Gap between filled and empty levels and substitution energy across a set of nitrogen-doped crystals

Each row of the table is one of 17 nitrogen-doped crystals, and the columns give the gap between filled and empty levels and substitution energy. These values were obtained by calculation with PBE in CP2K 2026.2.

| crystal | crystal structure | defect | gap between filled and empty levels (eV) | substitution energy (eV) |
|---|---|---|---|---|
| HfC | P6_3mc | N-doped, cell of 32 atoms | 0.000 | -2.7 |
| Si4SnC5 | R3m | N-doped, cell of 30 atoms | 0.000 | -0.1 |
| BaSi2 | Pnma | N-doped, cell of 24 atoms | 0.000 | 0.7 |
| Ga3As2P | Cm | N-doped, cell of 36 atoms | 0.079 | 1.3 |
| SiGe | zinc blende | N-doped, cell of 32 atoms | 0.000 | 1.6 |
| Si3Ge5 | P-43m | N-doped, cell of 32 atoms | 0.000 | 1.9 |
| Ag2O | Pn-3m | N-doped, cell of 24 atoms | 0.000 | 2.9 |
| ZnCd3SeS3 | Pmm2 | N-doped, cell of 32 atoms | 0.000 | 3.6 |
| SnSiO4 | Cmmm | N-doped, cell of 24 atoms | 0.767 | 4.2 |
| HfSi2SnO8 | Cmm2 | N-doped, cell of 24 atoms | 1.263 | 4.2 |
| W3MoO12 | Amm2 | N-doped, cell of 32 atoms | 0.000 | 4.3 |
| ZrTi2Pb3O9 | P4mm | N-doped, cell of 30 atoms | 0.000 | 4.7 |
| LaHf2AgO6 | Pmn2_1 | N-doped, cell of 40 atoms | 0.580 | 4.8 |
| ZrTiPb2O6 | Pmm2 | N-doped, cell of 30 atoms | 0.390 | 5.0 |
| Sr2HfTiO6 | I4/m | N-doped, cell of 40 atoms | 0.605 | 5.2 |
| Sc2O3 | R-3c | N-doped, cell of 40 atoms | 0.962 | 5.3 |
| ZrHf2TiO8 | Pm | N-doped, cell of 24 atoms | 0.816 | 5.5 |

For substitution energy, the table runs from -2.7 eV for N-doped HfC up to 5.5 eV for N-doped ZrHf2TiO8. In this table, substitution energy and gap between filled and empty levels tend to move in the same direction, with a higher substitution energy in most cases pairing with a larger gap between filled and empty levels. Not every pair follows this rule. N-doped W3MoO12 has a higher substitution energy than N-doped Ga3As2P (4.3 eV against 1.3 eV), yet its gap between filled and empty levels is smaller: 0.000 eV against 0.079 eV.